We report the change in volume per atom and distance to the site's neighbours of 15 point defects in crystals that contain cerium. The values were obtained from PET-OMat-S calculations in UPET 0.3.1.

```
crystal,crystal structure,defect,change in volume (%),mean distance to neighbours (Å)
LaCeRu4,F-43m,"Y-doped, cell of 24 atoms",0.02,3.18
CeCo2Si2,I4/mmm,"La-doped, cell of 25 atoms",1.20,3.13
CeZnCuP2,P3m1,16.7% Hf,-2.25,3.04
RbCeSeO,Pmm2,"25% As, +1.2% biaxial strain in the (001) plane",0.60,2.86
CeCoSn,P4/nmm,12.5% Bi,0.63,2.80
CeMo2Si2C,Cmmm,"Lu-doped, +1% biaxial strain in the (110) plane, cell of 24 atoms",-0.40,2.61
CeIr2,cubic Laves,"Fe-doped, cell of 24 atoms",-0.74,2.60
CeZnAgAs2,P3m1,"Al-doped, cell of 30 atoms",0.35,2.58
LaCeH4,R-3m,14.3% Sr,1.30,2.51
CeIr2Si2,P4/nmm,"Ge-doped, cell of 30 atoms",0.65,2.51
CeCu2Ge2,I4/mmm,"Ga-doped, cell of 25 atoms",0.05,2.45
CeRu2Si2,I4/mmm,25% Ni,-2.08,2.44
CeO2,fluorite,12.5% N,1.19,2.40
CeCu2SiGe,I4mm,25% Ni,-1.61,2.38
Ce2YO3,P-3m1,"Hf-doped, cell of 24 atoms",-1.49,2.21
```

The distance to the site's neighbours does not follow the change in volume per atom in any clear way here. Y-doped LaCeRu4 shows the largest distance to the site's neighbours, 3.18 Å. At the other end, Hf-doped Ce2YO3 has the smallest distance to the site's neighbours, 2.21 Å. La-doped CeCo2Si2 and CeO2 with 12.5% N have nearly the same change in volume per atom, 1.20 % and 1.19 %, but their distance to the site's neighbours differs clearly, 3.13 Å against 2.40 Å.